Calculations with PBE in Quantum ESPRESSO 7.5 gave the band gaps listed here for 10 crystals that contain rubidium. The mean atomic mass came from the formula, not from the calculations.

```
crystal                     band gap (eV)  mean atomic mass (u)
RbNa3O12 (I-42m)                      0.0                  21.7
RbVCuN2 (P-4m2)                       0.0                  45.6
Rb4Si2GeCS2 (Cm)                      1.1                  54.7
Rb4PdPtC4 (C2/m)                      1.3                  69.1
Rb3K3Au2O2 (P-4m2)                    0.2                  80.0
Rb4CuAsBr3 (P-6m2)                    0.0                  80.0
RbSnBr3 (cubic perovskite)            0.6                  88.8
Rb2Mg2BiSb (P4mm)                     0.7                  91.7
Rb6BiAs (P4/mmm)                      0.0                  99.6
Rb2PdBiAs (Amm2)                      0.4                 112.3
```

In this set, the mean atomic mass did not follow the band gap in any recognisable pattern. Across the table, the 3 crystals that contain arsenic had a mean band gap of 0.1 eV, and the others one of 0.6 eV.